Minimum direct gap, mean nearest-neighbour distance and lattice parameter c of crystals of space group P-4m2 that contain tellurium

The rows hold 6 crystals of space group P-4m2 that contain tellurium. Their minimum direct gap, mean nearest-neighbour distance and lattice parameter c are calculated values, obtained with AM05 in SIESTA. Mean atomic masses follow from the formulas. They are not results of the calculations.

| crystal | minimum direct gap (eV) | mean nearest-neighbour distance (Å) | mean atomic mass (u) | c (Å) |
|---|---|---|---|---|
| Mg2TeS | 1.995 | 2.586 | 52.1 | 6.03 |
| Be2TeS | 1.740 | 2.214 | 44.4 | 5.20 |
| Zn2TeS | 1.218 | 2.425 | 72.6 | 5.68 |
| ZnCdTe2 | 0.897 | 2.722 | 108.2 | 6.39 |
| Cd2TeS | 0.637 | 2.616 | 96.1 | 6.13 |
| NaLiHgTe2 | 0.464 | 2.896 | 97.1 | 6.58 |

The largest lattice parameter c belongs to NaLiHgTe2 (6.58 Å), and the smallest lattice parameter c to Be2TeS (5.20 Å). Sorted by lattice parameter c, the crystals fall in exactly the same order as sorted by mean nearest-neighbour distance.